Below are 9 crystals that contain silicon with their Young's modulus and transverse speed of sound, each calculated with PET-OMat-S using UPET 0.3.1.

| crystal | structure | Young's modulus (GPa) | transverse speed of sound (km/s) |
|---|---|---|---|
| GaCuSiSe4 | Ama2 | 51.5 | 2.1 |
| Si4Ge5Sn2C | P3m1 | 76.7 | 2.6 |
| HfNiPd2Si4 | Pm | 114.2 | 2.3 |
| ZrHfTi4V2Si8 | Cmmm | 126.5 | 3.0 |
| Si7Ge4C3 | R3m | 131.7 | 3.7 |
| Si4C | C2/m | 178.1 | 5.3 |
| Al2Co4Si3Ge | Cm | 210.7 | 3.8 |
| WMoSi2Ge2 | Cmmm | 331.8 | 3.9 |
| SiC | R-3m | 424.5 | 8.0 |

Of all the crystals listed, SiC has the highest transverse speed of sound (8.0 km/s) and GaCuSiSe4 the lowest (2.1 km/s). Crystals with a higher transverse speed of sound mostly have a higher Young's modulus as well, though the trend is not strict.

One exception is Si4Ge5Sn2C, with a transverse speed of sound of 2.6 km/s and a Young's modulus of 76.7 GPa, compared with HfNiPd2Si4, with a transverse speed of sound of 2.3 km/s and a Young's modulus of 114.2 GPa. Its transverse speed of sound is higher, but its Young's modulus is lower. Crystals that contain carbon, 4 in this table, average 4.9 km/s in transverse speed of sound, while the others average 3.0 km/s.